Crystals that contain zinc: band gap and effective electron mass

Table of band gap and effective electron mass for 8 crystals that contain zinc. The calculations were done in VASP with PBEsol. All geometries had been relaxed with PBE before this step. The column for mean atomic mass is just taken from the formula, no calculation involved.

| crystal | band gap (eV) | mean atomic mass (u) | electron mass (mₑ) |
|---|---|---|---|
| MgZnW2O8 (P2) | 2.93 | 48.8 | 1.59 |
| HfZn2SnO6 (R3) | 2.42 | 52.4 | 0.27 |
| Zn2Al3GaO8 (Cm) | 2.11 | 29.2 | 0.29 |
| ZnCdGe2O6 (R3) | 1.62 | 41.9 | 0.19 |
| MgZnO2 (P3m1) | 1.31 | 30.4 | 0.26 |
| Zn2GeSnO6 (R3) | 1.13 | 41.8 | 0.18 |
| ZnCdSiO4 (Pmma) | 1.01 | 38.6 | 0.22 |
| ZnSnO3 (R32) | 0.96 | 46.4 | 0.17 |

The band gap runs from 0.96 eV for ZnSnO3 up to 2.93 eV for MgZnW2O8. Band gap and effective electron mass tend to go up together here: where the band gap is larger, the effective electron mass is mostly larger as well. Compare HfZn2SnO6 with Zn2Al3GaO8: band gap is 2.42 eV and 2.11 eV, effective electron mass is 0.27 mₑ and 0.29 mₑ. So HfZn2SnO6 has the larger band gap but the smaller effective electron mass. Usually the band gaps from PBEsol fall below the measured ones.